The following table gives elastic constant C44, volume per atom, density and maximum zone-centre phonon frequency without LO shift for 18 crystals that contain antimony. Each value is a calculated one. The method is PBEsol, and the program is VASP 6.6.1. Calculations of this kind cannot tell whether each crystal can be made. Some of them are known only on paper.

| crystal | structure | C44 (GPa) | volume per atom (Å³) | density (g/cm³) | max. phonon at Γ, no LO shift (cm⁻¹) |
|---|---|---|---|---|---|
| Li2TaSbO6 | R-3 | 123.54 | 10.53 | 6.5 | 849 |
| MnNiSb | half-Heusler | 60.03 | 16.43 | 7.9 | 242 |
| ScNiSb | half-Heusler | 70.11 | 18.32 | 6.8 | 247 |
| Ga3SbP2 | P3m1 | 36.66 | 22.75 | 4.8 | 357 |
| Cu3SbTe4 | P-43m | 23.23 | 23.86 | 7.2 | 168 |
| Ga2SbP | I-42d | 52.47 | 23.88 | 5.1 | 353 |
| Ga4Sb2AsP | P3m1 | 28.60 | 24.89 | 5.2 | 346 |
| In2CuSbS2 | I-4m2 | 24.84 | 24.94 | 5.3 | 283 |
| Al2SbAs | R3m | 29.00 | 26.05 | 4.0 | 356 |
| Ga4Sb3P | P-43m | 42.48 | 26.26 | 5.3 | 306 |
| AlIn2SbP2 | P3m1 | 23.03 | 26.39 | 4.6 | 407 |
| Ga5Sb4As | I-4 | 40.78 | 27.26 | 5.5 | 242 |
| Si3Sb4 | P-43m | 26.89 | 27.31 | 5.0 | 353 |
| SrAuSb | P6_3/mmc | 24.01 | 27.33 | 8.2 | 156 |
| Ga2In3Sb2As3 | R3m | 23.14 | 28.45 | 5.6 | 243 |
| Cs2AgSbCl6 | Fm-3m | 8.84 | 29.49 | 4.0 | 269 |
| KZnSb | P6_3/mmc | 12.09 | 30.53 | 4.1 | 210 |
| NaSbTe2 | R-3m | 18.42 | 30.88 | 5.4 | 164 |

The elastic constant C44 is highest for Li2TaSbO6, at 123.54 GPa. It is lowest for Cs2AgSbCl6, at 8.84 GPa. The elastic constant C44 and the volume per atom tend to move in opposite directions. A higher elastic constant C44 usually goes with a smaller volume per atom. An exception is Ga5Sb4As. Its elastic constant C44 of 40.78 GPa is higher than the 23.23 GPa of Cu3SbTe4. Its volume per atom of 27.26 Å³ is larger than the 23.86 Å³ of Cu3SbTe4.